Crystals of space group R-3: density, band gap, lattice parameter c and volume per atom

This table covers 8 crystals of space group R-3. For each crystal it gives the density, band gap, lattice parameter c and volume per atom. The values come from calculations with PBE+D3(BJ), run in Quantum ESPRESSO 7.5.

| crystal | density (g/cm³) | band gap (eV) | c (Å) | volume per atom (Å³) |
|---|---|---|---|---|
| SbCl3 | 2.96 | 3.29 | 17.497 | 31.94 |
| Na2SnH6O6 | 3.08 | 3.38 | 14.007 | 9.58 |
| Al2O3 | 3.74 | 5.83 | 13.450 | 9.05 |
| SbBr3 | 4.45 | 2.29 | 19.038 | 33.74 |
| LaI3 | 4.67 | 2.82 | 20.753 | 46.17 |
| SbI3 | 5.17 | 2.00 | 20.464 | 40.35 |
| AsI3 | 5.23 | 1.98 | 19.997 | 36.18 |
| BiI3 | 5.81 | 2.36 | 20.623 | 42.15 |

Crystals with a higher density mostly have a smaller band gap. Al2O3 and SbCl3 go against this tendency. The density of Al2O3 is higher, at 3.74 g/cm³ against 2.96 g/cm³. Yet its band gap is larger, at 5.83 eV against 3.29 eV. Another counterexample involves BiI3 and SbI3. Of the two, BiI3 has the higher density: 5.81 g/cm³, while SbI3 has 5.17 g/cm³. Still, BiI3 has a band gap of 2.36 eV, which is larger than the 2.00 eV of SbI3. 4 crystals in the table contain iodine. Their mean band gap is 2.29 eV. The mean for the other crystals is 3.70 eV.